### Crystals that contain phosphorus: calculated densities

This table covers 7 crystals that contain phosphorus. The columns give densities, calculated with PBE+D3(BJ) using the unnamed code. No calculation was needed for the mean atomic mass. The formula gives it.

```
crystal    structure  mean atomic mass (u)  density (g/cm³)
BaMgPF        P4/nmm                 52.90              4.1
GaP         wurtzite                 50.35              4.1
P2Se2O        P6/mmm                 47.18              3.6
P2Se2O          P4mm                 47.18              4.1
LiP2            Cmce                 22.96              2.5
MgPH6NO5      Pmn2_1                 11.09              2.2
PH12C6SN3        R3m                  8.23              1.5
```

Crystals with a higher mean atomic mass mostly have a higher density as well. Density depends on mean atomic mass and volume per atom. It is their ratio. In units of u and Å³, the ratio times 1.6605 is the density in g/cm³.